Below: net spin moments per atom for 10 crystals of space group Amm2, as calculated with LDA in SIESTA. Unlike the other columns, the mean atomic mass followed directly from the formula.

```
crystal    mean atomic mass (u)  net moment per atom (μB)
Co3Ir3W2                 140.14                      0.00
Co3Rh3W2                 106.65                      0.00
Hf3VCN3                   80.06                      0.01
TiNiSn                    75.09                      0.08
TiInNi                    73.79                      0.13
Co2Ru                     72.98                      0.45
ReSnO5                    54.99                      0.00
VWO5                      44.97                      0.09
TiAlNi                    44.51                      0.11
SrCaRu2O6                 42.58                      0.00
```

Across these crystals, the mean atomic mass showed no clear dependence on the net spin moment per atom.